Table of surface energy and mean nearest-neighbour distance for films with (0001) faces

Calculated values of surface energy and mean nearest-neighbour distance are given below for 8 films with (0001) faces. All were obtained with r2SCAN in the unnamed plane-wave code.

```
crystal        crystal structure    film  surface energy (J/m²)  mean nearest-neighbour distance (Å)
Ni3S2(0001)                  R32   4.8 Å                  1.438                               2.1782
Nb3S4(0001)               P6_3/m   5.0 Å                  1.098                               2.4079
Cu(0001)                     hcp   4.1 Å                  1.532                               2.5086
Ti(0001)                     hcp   4.6 Å                  2.080                               2.6546
Mg2PtSn(0001)           P6_3/mmc  12.6 Å                  0.937                               2.7155
Te(0001)                  P3_221   9.9 Å                  0.371                               2.7731
Ti3Ga(0001)             P6_3/mmc  16.1 Å                  2.116                               2.7834
Ag2Au7(0001)               P-31m  14.2 Å                  0.804                               2.8922
```

Of the crystals listed, Ag2Au7(0001) has the largest mean nearest-neighbour distance, at 2.8922 Å, and Ni3S2(0001) the smallest, at 2.1782 Å. A clear connection between the mean nearest-neighbour distance and the surface energy is not apparent in these data.